Calculated minimum optical phonon frequency, formation energy and maximum zone-centre phonon frequency without LO shift for crystals that contain aluminium

Values of minimum optical phonon frequency, formation energy and maximum zone-centre phonon frequency without LO shift for 10 crystals that contain aluminium follow. They were calculated with MACE-MPA-0 in MACE 0.3.16.

| crystal | structure | min. optical phonon at Γ (cm⁻¹) | formation energy (eV/atom) | max. phonon at Γ, no LO shift (cm⁻¹) |
|---|---|---|---|---|
| Al3InNi2 | Fmm2 | 114.3 | −0.3472 | 298.3 |
| Al3Ni2Cu | Pm | 111.4 | −0.2742 | 414.0 |
| AlGaW6 | Pm-3 | 101.2 | −0.0295 | 344.1 |
| MnAlCdCu | P4mm | 98.2 | −0.0498 | 270.4 |
| Al2B3Sb5 | C2 | 77.8 | 0.2522 | 431.5 |
| Nb6AlSiC4 | P-6m2 | 62.5 | −0.5709 | 560.0 |
| Al5Ni | R-3c | 42.8 | −0.1027 | 340.9 |
| LaY2Al3O9 | Cm | −146.3 | −3.2440 | 815.5 |
| Y3Ti2AlO9 | P-3m1 | −215.3 | −3.1841 | 801.6 |
| Lu2AlGa2N5 | I4mm | −284.1 | −0.9270 | 802.1 |

Where the formation energy is higher, the maximum zone-centre phonon frequency without LO shift is mostly lower. Compared with Al3InNi2, Al2B3Sb5 has the higher formation energy (0.2522 eV/atom against −0.3472 eV/atom), yet its maximum zone-centre phonon frequency without LO shift of 431.5 cm⁻¹ is higher than the 298.3 cm⁻¹ of Al3InNi2. The highest formation energy belongs to Al2B3Sb5, at 0.2522 eV/atom. The lowest formation energy belongs to LaY2Al3O9, at −3.2440 eV/atom.

Negative frequencies in this table denote imaginary frequencies. They indicate that the structure is not stable in this form.